# The longitudinal speed of sound, elastic constant C33 and Poisson's ratio of crystals of space group P-3m1

The following table lists 9 crystals of space group P-3m1 together with their longitudinal speed of sound, elastic constant C33 and Poisson's ratio, values that were obtained from MACE-MPA-0 calculations carried out in MACE.

| crystal | longitudinal speed of sound (km/s) | C33 (GPa) | Poisson's ratio |
|---|---|---|---|
| Y2PTe2O | 4.40 | 124.2 | 0.308 |
| Sc2O3 | 7.45 | 197.1 | 0.382 |
| Th2ZrO6 | 6.07 | 303.3 | 0.315 |
| BaSrMg4Bi4 | 3.27 | 49.4 | 0.252 |
| LaTiAl2O6 | 6.89 | 242.0 | 0.338 |
| Ta3Nb3C2S4 | 4.98 | 278.5 | 0.387 |
| Fe5CoTe6 | 3.75 | 122.3 | 0.156 |
| Ti3C2N | 10.44 | 510.1 | 0.213 |
| VMnP2 | 7.24 | 333.1 | 0.235 |

Within this set, Ta3Nb3C2S4 has the highest Poisson's ratio, at 0.387, whereas Fe5CoTe6 has the lowest Poisson's ratio, at 0.156. No clear relation between the longitudinal speed of sound and the Poisson's ratio emerges from these results. Averaging the Poisson's ratio separately gives 0.336 for the 4 crystals that contain oxygen and 0.249 for the rest of the table.